Volume per atom and band gap in a set of crystals that contain oxygen

The table lists 9 crystals that contain oxygen. For each, it gives the volume per atom and band gap. All values were calculated with AM05 in VASP.

```
crystal,volume per atom (Å³),band gap (eV)
SiO2 (fluorite),7.8,1.95
HfTi3O8 (P-4m2),10.0,2.34
Zr2TiGeO8 (I-4),10.5,3.18
NbInO4 (P-4m2),11.2,2.02
ZrHfTi2O8 (P-1),11.5,2.13
SnO2 (P4_2/mnm),12.2,0.93
Ge2CO6 (C222),13.4,3.13
SrO (rock salt),17.1,3.23
PaBaO3 (cubic perovskite),17.6,0.00
```

The top value of the band gap belongs to SrO: 3.23 eV. The bottom value belongs to PaBaO3: 0.00 eV. There is no clear trend between the volume per atom and the band gap. High and low values are mixed.